This table contains 12 point defects in crystals that contain nitrogen. Their defect formation energy, maximum shift of a host atom and outward shift of the neighbours were computed in UPET 0.3.1 with PET-OMAD-S.

| crystal | crystal structure | defect | defect formation energy (eV) | max. shift of a host atom (Å) | mean outward shift of neighbours (Å) |
|---|---|---|---|---|---|
| Y2Sc3N5 | R-3m | Y vacancy, cell of 39 atoms | 8.550 | 0.137 | 0.1 |
| HfTi3C2N2 | Pmm2 | C vacancy (next to 6 Ti), cell of 31 atoms | 1.610 | 0.123 | 0.1 |
| Zr7HfN8 | C2/m | Zr vacancy (site 3 of 4), cell of 31 atoms | 3.342 | 0.117 | 0.1 |
| HfTi2N3 | I4/mmm | Hf vacancy, cell of 29 atoms | 3.398 | 0.117 | 0.1 |
| Y2Sc3AlN6 | Cm | N vacancy (next to 1 Al), cell of 35 atoms | 3.764 | 0.099 | 0.0 |
| Ti2CN | C2/m | Ti vacancy (next to 4 C and 2 N), cell of 31 atoms | 6.603 | 0.083 | 0.1 |
| TaNb3N4 | Pmm2 | Nb vacancy (site 2 of 3), cell of 31 atoms | 1.501 | 0.079 | 0.1 |
| WMoN2 | P3m1 | N vacancy (site 3 of 4), cell of 31 atoms | 1.329 | 0.066 | 0.0 |
| Nb2CN | P-3m1 | N vacancy (site 2 of 2), cell of 47 atoms | 2.466 | 0.044 | 0.0 |
| Ti4C3N | Pm-3m | Ti vacancy (next to 6 C), cell of 31 atoms | 8.191 | 0.033 | 0.0 |
| HfTi3CN3 | P4/mmm | Hf-on-Ti antisite (next to 6 N), cell of 32 atoms | -0.101 | 0.030 | 0.0 |
| TaNbN | P3m1 | Nb-on-Ta antisite, cell of 27 atoms | 0.031 | 0.018 | 0.0 |

Where the outward shift of the neighbours is larger, the maximum shift of a host atom is mostly larger too. An exception is found in the Nb vacancy in TaNb3N4 and the N vacancy in Y2Sc3AlN6: the outward shift of the neighbours of the Nb vacancy in TaNb3N4 is larger (0.1 Å against 0.0 Å), yet its maximum shift of a host atom is smaller (0.079 Å against 0.099 Å). The largest maximum shift of a host atom in the table is found for the Y vacancy in Y2Sc3N5 (0.137 Å), the smallest for the Nb-on-Ta antisite in TaNbN (0.018 Å). Only neutral defects are treated, and the energies are stated for exchange of atoms with the pure elements.